### Calculated work function and density of states near the Fermi level for films that contain carbon

The table below lists the work function and density of states near the Fermi level of 11 films that contain carbon, calculated with optB88-vdW in CP2K. The crystal structures had been relaxed with PBE before these calculations.

```
crystal,crystal structure,film,work function (eV),DOS within 0.2 eV of the Fermi level (states/eV per atom)
WMoC(11-20),R3m,7.5 Å,4.4,0.732
TaNbCN(11-20),R3m,4.7 Å,4.5,0.635
Ti2CN(11-20),P-3m1,9.0 Å,3.7,0.599
Hf2Ti2CN3(11-20),R-3m,4.7 Å,3.8,0.546
W3PC2(11-20),–,"9 Å, P at the surface",5.3,0.538
WC(11-20),–,"9 Å, C at the surface",4.9,0.496
Si2GeC(11-20),P3m1,5.2 Å,5.2,0.489
W3AsC2(11-20),–,"9 Å, As at the surface",5.1,0.452
Ti2NbCN2(10-10),P-3m1,10.6 Å,4.1,0.440
MoSiC2(11-20),P6_3mc,7.8 Å,4.9,0.340
TiTaC2(110),P4/mmm,6.6 Å,4.0,0.269
```

In this table, the work function and the density of states near the Fermi level showed no clear relation to each other. The 4 crystals that contain titanium had a mean work function of 3.9 eV, the others one of 4.9 eV. At the top of the range for work function was W3PC2(11-20) with 5.3 eV. At the bottom was Ti2CN(11-20) with 3.7 eV.